# Films that contain cobalt: mean nearest-neighbour distance and surface energy

The mean nearest-neighbour distance and surface energy of 17 films that contain cobalt were calculated with PET-OMat-S in UPET and are tabulated below.

| crystal | crystal structure | film | mean nearest-neighbour distance (Å) | surface energy (J/m²) |
|---|---|---|---|---|
| CoWSi(100) | Pnma | 9.0 Å | 2.337 | 3.2 |
| Co3NiSi2(010) | P2_1/m | 7.3 Å | 2.294 | 2.3 |
| BaCoNiAs2(100) | I-4m2 | 4.0 Å | 2.470 | 0.7 |
| Fe2Co(001) | Fmmm | 5.9 Å | 2.428 | 2.5 |
| MnCoGe(11-20) | P6_3/mmc | 6.0 Å | 2.441 | 1.6 |
| LaAl4Co(001) | Pmma | 20.8 Å | 2.562 | 0.9 |
| Co2Ni3(001) | Immm | 6.1 Å | 2.387 | 2.6 |
| InFeCo2(110) | Heusler | 4.2 Å | 2.455 | 1.4 |
| Al2Co(001) | I4/mmm | 12.4 Å | 2.507 | 1.3 |
| AlCoAg(100) | I4mm | 4.3 Å | 2.466 | 1.5 |
| CoMoGe2(100) | P2_1 | 9.6 Å | 2.376 | 1.8 |
| Co2NiSi6(101) | I4/mmm | 3.7 Å | 2.300 | 1.5 |
| CoAg(11-20) | R-3m | 8.1 Å | 2.506 | 1.0 |
| CoB(001) | Pnma | 7.8 Å | 1.911 | 2.9 |
| TiAl2CoNi2(010) | Amm2 | 8.1 Å | 2.376 | 1.7 |
| CoNi2(0001) | P-3m1 | 18.0 Å | 2.461 | 1.9 |
| Al8Co3(100) | C2/m | 12.1 Å | 2.447 | 0.9 |

Among these crystals the surface energy is highest for CoWSi(100) (3.2 J/m²) and lowest for BaCoNiAs2(100) (0.7 J/m²). Crystals with a higher surface energy generally have a smaller mean nearest-neighbour distance.

The tendency does not hold for Fe2Co(001) and Co2NiSi6(101): the surface energy of Fe2Co(001) is higher (2.5 J/m² against 1.5 J/m²), while its mean nearest-neighbour distance is larger (2.428 Å against 2.300 Å). Crystals that contain silicon, 3 in number, average a surface energy of 2.3 J/m², the others 1.6 J/m².